Computed gap between filled and empty levels, substitution energy and maximum atomic spin moment for point defects in crystals that contain hafnium

Calculations with PBE, carried out in SIESTA 5.4.2, provide the gap between filled and empty levels, substitution energy and maximum atomic spin moment of the 6 point defects in crystals that contain hafnium listed in the table below.

| crystal | crystal structure | defect | gap between filled and empty levels (eV) | substitution energy (eV) | max. spin moment of an atom (μB) |
|---|---|---|---|---|---|
| HfZnCu2S4 | I-4 | Co-doped, cell of 32 atoms | 0.0 | 1.07 | 1.77 |
| HfGe5N8 | Pm | C-doped, cell of 28 atoms | 0.7 | 2.49 | 0.62 |
| Ca2ZrHfS6 | R3 | P-doped, cell of 30 atoms | 0.3 | 2.68 | 0.60 |
| Sr2ZrHfO6 | I4/m | N-doped, cell of 30 atoms | 0.0 | 5.23 | 0.63 |
| Li2HfWO6 | R3 | Pd-doped, cell of 40 atoms | 0.0 | 5.36 | 0.74 |
| ZrHfSi2O8 | I-4 | P-doped, cell of 24 atoms | 0.5 | 8.03 | 0.56 |

In most cases, a larger maximum atomic spin moment is accompanied by a smaller gap between filled and empty levels. Compared with P-doped Ca2ZrHfS6, C-doped HfGe5N8 has the larger maximum atomic spin moment (0.62 μB against 0.60 μB) and nevertheless the larger gap between filled and empty levels (0.7 eV against 0.3 eV), contrary to the tendency. With values of 0.62 μB and 0.63 μB, C-doped HfGe5N8 and N-doped Sr2ZrHfO6 are nearly alike in maximum atomic spin moment, whereas their gap between filled and empty levels of 0.7 eV and 0.0 eV sets them clearly apart.